**Lattice parameter a, density and band gap across crystals with the zinc-blende structure that contain sulfur**

For 8 crystals with the zinc-blende structure that contain sulfur, I ran r2SCAN+D3(BJ) calculations in VASP and collected the lattice parameter a, density and band gap in the table below. The mean atomic mass is not a calculated result. It follows directly from the chemical formula.

| crystal | mean atomic mass (u) | a (Å) | density (g/cm³) | band gap (eV) |
|---|---|---|---|---|
| LuS | 103.5 | 5.9004 | 6.69 | 0.000 |
| HgS | 116.3 | 5.9062 | 7.50 | 0.000 |
| CuS | 47.8 | 5.1318 | 4.70 | 0.000 |
| AsS | 53.5 | 5.8793 | 3.50 | 0.000 |
| CdS | 72.2 | 5.8569 | 4.78 | 1.564 |
| ZnS | 48.7 | 5.3592 | 4.20 | 2.792 |
| BeS | 20.5 | 4.8470 | 2.40 | 3.568 |
| MgS | 28.2 | 5.6241 | 2.10 | 4.237 |

HgS has the largest lattice parameter a in the table at 5.9062 Å, and BeS the smallest lattice parameter a at 4.8470 Å. There is a tendency for the mean atomic mass to be higher where the lattice parameter a is larger. AsS and CdS go against this: the lattice parameter a of AsS is larger (5.8793 Å against 5.8569 Å), yet its mean atomic mass is lower (53.5 u against 72.2 u).